Crystals of space group P3m1: effective electron masses

The effective electron masses given here for 12 crystals of space group P3m1 are computed values. They come from HSE06 calculations carried out with VASP. The crystal structures were relaxed beforehand with r2SCAN. The mean atomic mass is derived from the formula of each crystal. It is not an output of the calculations.

| crystal | mean atomic mass (u) | electron mass (mₑ) |
|---|---|---|
| ScIn5N6 | 58.59 | 0.14 |
| Cd6SeS5 | 76.14 | 0.16 |
| MgZn2SeS2 | 49.69 | 0.19 |
| Zn2BeSeS2 | 47.14 | 0.21 |
| ScGa5N6 | 39.80 | 0.22 |
| B3Sb2As | 58.48 | 0.29 |
| B3AsP2 | 28.22 | 0.30 |
| Al2InAsP2 | 50.94 | 0.33 |
| AlGeP | 43.53 | 0.34 |
| Mg2ZnCdO4 | 36.30 | 0.35 |
| Al6SbAs3P2 | 47.53 | 0.39 |
| ScAl5N6 | 21.99 | 1.02 |

The effective electron mass of ScAl5N6 is the largest in this set, at 1.02 mₑ. At the other end, ScIn5N6 has an effective electron mass of 0.14 mₑ. Crystals with a larger effective electron mass tend to have a lower mean atomic mass. The trend is not strict. The trend does not hold for Al6SbAs3P2 and B3AsP2. Al6SbAs3P2 has a larger effective electron mass than B3AsP2 (0.39 mₑ and 0.30 mₑ). Its mean atomic mass of 47.53 u is still higher than the 28.22 u of B3AsP2. Al2InAsP2 and Zn2BeSeS2 form another exception. The effective electron mass of Al2InAsP2 (0.33 mₑ) is larger than that of Zn2BeSeS2 (0.21 mₑ). The mean atomic mass of Al2InAsP2 (50.94 u) is, however, higher than that of Zn2BeSeS2 (47.14 u).